**Table of ionisation energy, minimum direct gap and electron affinity for films with (11-20) faces**

For 12 films with (11-20) faces, the table gives ionisation energy, minimum direct gap and electron affinity as calculated with LDA in SIESTA. The crystal structures come from an earlier relaxation with PBE.

<table>
<tr><th>crystal</th><th>crystal structure</th><th>film</th><th>ionisation energy (eV)</th><th>minimum direct gap (eV)</th><th>electron affinity (eV)</th></tr>
<tr><td>MgAl2N2(11-20)</td><td>R-3m</td><td>4.5 Å</td><td>3.9</td><td>0.3</td><td>3.661</td></tr>
<tr><td>Li2IrReO6(11-20)</td><td>R-3</td><td>5.1 Å</td><td>5.3</td><td>0.4</td><td>4.937</td></tr>
<tr><td>Si3Sn(11-20)</td><td>R3m</td><td>10.2 Å, H-capped</td><td>4.7</td><td>0.9</td><td>3.743</td></tr>
<tr><td>Ge(11-20)</td><td>R-3</td><td>7.5 Å, H-capped</td><td>4.7</td><td>1.1</td><td>3.783</td></tr>
<tr><td>Si2GeSn(11-20)</td><td>R3m</td><td>8.2 Å, H-capped</td><td>4.6</td><td>1.1</td><td>3.535</td></tr>
<tr><td>ZnGeO3(11-20)</td><td>R-3</td><td>10.1 Å</td><td>7.5</td><td>1.6</td><td>5.934</td></tr>
<tr><td>SiGe2Sn(11-20)</td><td>R3m</td><td>4.2 Å, H-capped</td><td>5.1</td><td>2.0</td><td>3.325</td></tr>
<tr><td>GaAlN2(11-20)</td><td>P3m1</td><td>6.3 Å</td><td>6.1</td><td>2.2</td><td>3.865</td></tr>
<tr><td>Zn3Se2S(11-20)</td><td>P3m1</td><td>6.0 Å</td><td>6.1</td><td>2.2</td><td>3.899</td></tr>
<tr><td>AlP(11-20)</td><td>wurtzite</td><td>3.9 Å</td><td>5.9</td><td>2.4</td><td>3.779</td></tr>
<tr><td>MgO(11-20)</td><td>P6_3/mmc</td><td>3.5 Å</td><td>5.7</td><td>3.2</td><td>2.489</td></tr>
<tr><td>LiNbO3(11-20)</td><td>R3c</td><td>5.2 Å</td><td>6.5</td><td>3.4</td><td>3.097</td></tr>
</table>

Of all entries, ZnGeO3(11-20) has the highest ionisation energy (7.5 eV) and MgAl2N2(11-20) the lowest (3.9 eV). In most cases, the crystals with the larger minimum direct gap also have the higher ionisation energy. One exception is MgO(11-20). Its minimum direct gap is larger than that of ZnGeO3(11-20), 3.2 eV against 1.6 eV, but its ionisation energy is lower, 5.7 eV against 7.5 eV. Ge(11-20) is a further exception: its minimum direct gap is larger than that of Li2IrReO6(11-20) (1.1 eV against 0.4 eV), yet its ionisation energy is lower (4.7 eV against 5.3 eV). Averaged over the 4 crystals that contain oxygen, the ionisation energy is 6.2 eV, against 5.1 eV for the others.